The values in this table are densities of states near the Fermi level for 6 crystals of three elements, calculated in Quantum ESPRESSO at the PBEsol level. For the structures themselves, a relaxation with rev-vdW-DF2 was done first, and these calculations start from it. Keep in mind that the average atomic mass is simply worked out from the formula and involves no calculation of the crystal.

| crystal | mean atomic mass (u) | DOS within 0.2 eV of the Fermi level (states/eV per atom) |
|---|---|---|
| ReSeS (R3m) | 99.1 | 0.74 |
| B3SbN4 (Pmm2) | 26.3 | 0.21 |
| AlPN2 (Pmma) | 21.5 | 0.25 |
| ReMoTe4 (Cm) | 132.1 | 0.42 |
| BSbN2 (Pmmn) | 40.1 | 0.27 |
| WAsBr (P-6m2) | 112.9 | 0.76 |

The density of states near the Fermi level is highest for WAsBr, with 0.76 states/eV per atom, and lowest for B3SbN4, with 0.21 states/eV per atom. In most cases, a crystal whose mean atomic mass is higher also has a density of states near the Fermi level that is higher. B3SbN4 and AlPN2 are a case where the trend breaks. Although B3SbN4 has the higher mean atomic mass, at 26.3 u versus 21.5 u, its density of states near the Fermi level is lower, at 0.21 states/eV per atom versus 0.25 states/eV per atom. Among the crystals, 3 contain nitrogen. Their average density of states near the Fermi level is 0.24 states/eV per atom, against 0.64 states/eV per atom for the rest of the table.